### The band gap, mean nearest-neighbour distance and energy above the bulk of sheets that contain iodine

Using VASP 6.6.1 and the rev-vdW-DF2 method, we computed the band gap, mean nearest-neighbour distance and energy above the bulk for 8 sheets that contain iodine, and the table gathers them in one place.

```
crystal           form  band gap (eV)  mean nearest-neighbour distance (Å)  energy above the bulk (J/m²)
YbGePI        3 layers          0.000                               2.7698                           0.5
CrPI      single layer          0.000                               2.5050                           0.4
CoNiAsI   single layer          0.000                               2.3344                           0.4
In2IBr        3 layers          1.255                               3.1319                           0.3
NiIBr         2 layers          0.000                               2.6150                           0.3
LiAgReI6  single layer          0.365                               2.7927                           0.2
Ag2IBr        3 layers          0.837                               2.7836                           0.2
CdI2      single layer          2.343                               3.0108                           0.2
```

No crystal here exceeds In2IBr in mean nearest-neighbour distance, which reaches 3.1319 Å, and none falls below CoNiAsI, at 2.3344 Å. The band gap and the mean nearest-neighbour distance are broadly linked, in that crystals with a larger band gap mostly show a larger mean nearest-neighbour distance. Compare Ag2IBr and LiAgReI6: the band gap is larger for Ag2IBr (0.837 eV, against 0.365 eV), while the mean nearest-neighbour distance is smaller (2.7836 Å, against 2.7927 Å).